So what's in the table: 14 oxygen-doped crystals that contain carbon, with distance to the site's neighbours, change in volume per atom and density of states near the Fermi level for each, worked out using PBE in VASP.

```
crystal    crystal structure                     defect  mean distance to neighbours (Å)  change in volume (%)  DOS within 0.4 eV of the Fermi level (states/eV per atom)
YB2C2                 P4/mbm  O-doped, cell of 30 atoms                           1.9204                   3.1                                                      0.136
HfTiC2                  R-3m  O-doped, cell of 28 atoms                           2.3127                   0.0                                                      0.172
Si3C                    P3m1  O-doped, cell of 36 atoms                           2.1733                  -0.2                                                      0.185
ZrC                rock salt  O-doped, cell of 32 atoms                           2.3967                  -0.3                                                      0.188
Zr4C3N                 Pm-3m  O-doped, cell of 32 atoms                           2.3986                  -0.3                                                      0.216
Hf2CN                   R-3m  O-doped, cell of 28 atoms                           2.3673                   0.2                                                      0.233
ZrHfCN                   R3m  O-doped, cell of 28 atoms                           2.3767                  -0.4                                                      0.246
Hf6CN5                 P-3m1  O-doped, cell of 36 atoms                           2.3718                   0.2                                                      0.269
Ti2CN               I4_1/amd  O-doped, cell of 32 atoms                           2.2122                   0.3                                                      0.315
Nb2W3C2N3              P-6m2  O-doped, cell of 40 atoms                           2.2607                   0.1                                                      0.327
TiWPC                  P-6m2  O-doped, cell of 32 atoms                           2.4102                  -1.7                                                      0.407
TaVC                    P3m1  O-doped, cell of 27 atoms                           2.1569                  -0.3                                                      0.496
HfMoC                   P3m1  O-doped, cell of 27 atoms                           2.2530                   0.0                                                      0.527
TaC                  WC type  O-doped, cell of 36 atoms                           2.3308                  -0.2                                                      0.705
```

O-doped TaC has the highest density of states near the Fermi level here, 0.705 states/eV per atom. At the other end is O-doped YB2C2, with 0.136 states/eV per atom. Sorting by density of states near the Fermi level doesn't put change in volume per atom in any recognisable order here.